Worked example: substitution energy, maximum gap near the Fermi level and change in volume per atom of nitrogen-doped crystals

For this exercise we take 15 nitrogen-doped crystals and tabulate their substitution energy, maximum gap near the Fermi level and change in volume per atom, values that were calculated with PBEsol using VASP.

```json
[
  {"crystal": "CoSbS", "crystal structure": "P2_13", "defect": "N-doped, cell of 24 atoms", "substitution energy (eV)": 3.06, "max. gap near the Fermi level (eV)": 0.4, "change in volume (%)": -2.426},
  {"crystal": "Cu2O", "crystal structure": "P4_2/nnm", "defect": "N-doped, +0.8% biaxial strain in the (001) plane, cell of 24 atoms", "substitution energy (eV)": 2.35, "max. gap near the Fermi level (eV)": 0.5, "change in volume (%)": -0.431},
  {"crystal": "VPbO3", "crystal structure": "P4mm", "defect": "N-doped, cell of 30 atoms", "substitution energy (eV)": 2.48, "max. gap near the Fermi level (eV)": 0.6, "change in volume (%)": -1.513},
  {"crystal": "Al2CS", "crystal structure": "R3m", "defect": "N-doped, cell of 28 atoms", "substitution energy (eV)": -2.08, "max. gap near the Fermi level (eV)": 1.0, "change in volume (%)": -1.677},
  {"crystal": "BaSrTi2O6", "crystal structure": "Amm2", "defect": "N-doped, cell of 30 atoms", "substitution energy (eV)": 5.15, "max. gap near the Fermi level (eV)": 1.0, "change in volume (%)": 1.013},
  {"crystal": "Si3GeC4", "crystal structure": "P3m1", "defect": "N-doped, cell of 32 atoms", "substitution energy (eV)": -0.25, "max. gap near the Fermi level (eV)": 1.1, "change in volume (%)": -0.463},
  {"crystal": "TiO2", "crystal structure": "P4_2/mnm", "defect": "N-doped, −1.2% biaxial strain in the (001) plane, cell of 24 atoms", "substitution energy (eV)": 5.02, "max. gap near the Fermi level (eV)": 1.3, "change in volume (%)": 0.429},
  {"crystal": "ZrTi3O8", "crystal structure": "Cm", "defect": "N-doped, cell of 36 atoms", "substitution energy (eV)": 4.96, "max. gap near the Fermi level (eV)": 1.3, "change in volume (%)": 0.299},
  {"crystal": "KTaO3", "crystal structure": "cubic perovskite", "defect": "N-doped, cell of 40 atoms", "substitution energy (eV)": 5.30, "max. gap near the Fermi level (eV)": 1.4, "change in volume (%)": 0.560},
  {"crystal": "VTl3S4", "crystal structure": "I-43m", "defect": "N-doped, cell of 32 atoms", "substitution energy (eV)": 2.58, "max. gap near the Fermi level (eV)": 1.5, "change in volume (%)": -2.642},
  {"crystal": "ZrTiO4", "crystal structure": "C2/m", "defect": "N-doped, cell of 36 atoms", "substitution energy (eV)": 5.25, "max. gap near the Fermi level (eV)": 1.6, "change in volume (%)": 0.307},
  {"crystal": "ZnS", "crystal structure": "wurtzite", "defect": "N-doped, cell of 36 atoms", "substitution energy (eV)": 3.00, "max. gap near the Fermi level (eV)": 2.0, "change in volume (%)": -2.820},
  {"crystal": "AlGaO3", "crystal structure": "R3", "defect": "N-doped, cell of 40 atoms", "substitution energy (eV)": 5.04, "max. gap near the Fermi level (eV)": 2.5, "change in volume (%)": 0.449},
  {"crystal": "SrHfO3", "crystal structure": "I4/mcm", "defect": "N-doped, cell of 30 atoms", "substitution energy (eV)": 5.58, "max. gap near the Fermi level (eV)": 3.1, "change in volume (%)": 0.624},
  {"crystal": "HfO2", "crystal structure": "P4_2/nmc", "defect": "N-doped, cell of 24 atoms", "substitution energy (eV)": 5.59, "max. gap near the Fermi level (eV)": 3.3, "change in volume (%)": 0.715}
]
```

As a rule, though not without exceptions, a higher substitution energy goes together with a larger change in volume per atom in this table. A case that runs against it is N-doped CoSbS, whose substitution energy of 3.06 eV exceeds the 2.35 eV of N-doped Cu2O, while its change in volume per atom of -2.426 % is smaller than the value for N-doped Cu2O, -0.431 %. In what follows the defects are neutral, and the energies assume that atoms are exchanged with the pure elements.